Films with (110) faces, computed electron affinity, ionisation energy and minimum direct gap

This entry records calculated electron affinity, ionisation energy and minimum direct gap for 16 films with (110) faces. All values were obtained with r2SCAN as implemented in GPAW.

```
crystal        crystal structure                     film  electron affinity (eV)  ionisation energy (eV)  minimum direct gap (eV)
Rb2SiF6(110)               Fm-3m                    5.9 Å                    0.81                    8.43                    7.625
SiGeO4(110)               C222_1                    5.0 Å                    3.66                    8.78                    5.186
KCl(110)               CsCl type                   15.9 Å                    0.72                    5.86                    5.132
LiI(110)               rock salt                    4.3 Å                    1.80                    6.36                    4.556
NaI(110)               rock salt                    4.5 Å                    1.90                    6.09                    4.187
HfO2(110)               I4_1/amd                    7.0 Å                    2.20                    6.16                    3.966
TaAlO4(110)               I4_1md                    6.9 Å                    4.39                    8.29                    3.896
ZrHfO4(110)               I4_1/a                    5.4 Å                    2.26                    5.59                    3.331
Na2Se(110)          antifluorite                   19.3 Å                    2.28                    4.80                    2.607
C(110)                   diamond          8.8 Å, H-capped                    0.63                    3.13                    2.492
Al2InN3(110)              Cmc2_1                    9.8 Å                    3.51                    5.53                    2.040
CuCl(110)            zinc blende                    9.4 Å                    3.91                    5.36                    1.448
GaCuSe2(110)               I-42d                    7.9 Å                    3.86                    5.29                    1.432
GaAs(110)            zinc blende                   16.0 Å                    3.96                    5.18                    1.326
Al3SbAs2(110)                  –  12 Å, Sb at the surface                    4.23                    4.96                    1.242
CdO(110)             zinc blende                    7.2 Å                    4.99                    5.83                    0.845
```

The minimum direct gap ranges from 0.845 eV for CdO(110) to 7.625 eV for Rb2SiF6(110). In most cases, a crystal with a larger minimum direct gap also has a higher ionisation energy. Comparing Na2Se(110) with CdO(110) gives a counterexample. The minimum direct gap is larger for Na2Se(110) (2.607 eV against 0.845 eV), while the ionisation energy is lower (4.80 eV against 5.83 eV). Although the minimum direct gap is almost identical for SiGeO4(110) and KCl(110), at 5.186 eV and 5.132 eV, their ionisation energy differs markedly: 8.78 eV against 5.86 eV.